## Maximum atomic spin moment, change in volume per atom and distance to the site's neighbours of point defects in crystals that contain palladium

This table presents the maximum atomic spin moment, change in volume per atom and distance to the site's neighbours of 9 point defects in crystals that contain palladium. The values were computed with PBEsol using Quantum ESPRESSO 7.5.

| crystal | crystal structure | defect | max. spin moment of an atom (μB) | change in volume (%) | mean distance to neighbours (Å) |
|---|---|---|---|---|---|
| FeCoNiPd | Pmmm | 25% Au | 2.91 | 3.830 | 2.650 |
| K2PdBr4 | P4/mmm | 16.7% Cu | 0.42 | −0.218 | 2.407 |
| Li2MgMnPd4 | R-3m | 25% In | 3.56 | 7.329 | 2.871 |
| MnPd | CsCl type | Zn-doped, cell of 32 atoms | 3.77 | 0.000 | 2.632 |
| TiZnPd2 | P4/mmm | 25% Mn | 3.88 | −0.871 | 2.723 |
| MnNi6Pd | P4/mmm | 8.33% Zn | 3.03 | 1.169 | 2.504 |
| Co5Pd | P4/mmm | 10% Cu | 1.81 | 0.672 | 2.497 |
| Na2PdC2 | P-3m1 | Rh-doped, cell of 30 atoms | 0.42 | 0.672 | 1.960 |
| CuPd | CsCl type | Co-doped, cell of 32 atoms | 2.27 | −0.127 | 2.548 |

The extremes of the distance to the site's neighbours in this set are Li2MgMnPd4 with 25% In, at 2.871 Å, and Rh-doped Na2PdC2, at 1.960 Å, the former being the largest and the latter the smallest. As a rule, those crystals whose distance to the site's neighbours is larger also have a maximum atomic spin moment that is larger. Not every pair follows the trend. FeCoNiPd with 25% Au, whose distance to the site's neighbours is larger than that of Zn-doped MnPd (2.650 Å versus 2.632 Å), has a maximum atomic spin moment of 2.91 μB, which is smaller than the 3.77 μB found for Zn-doped MnPd.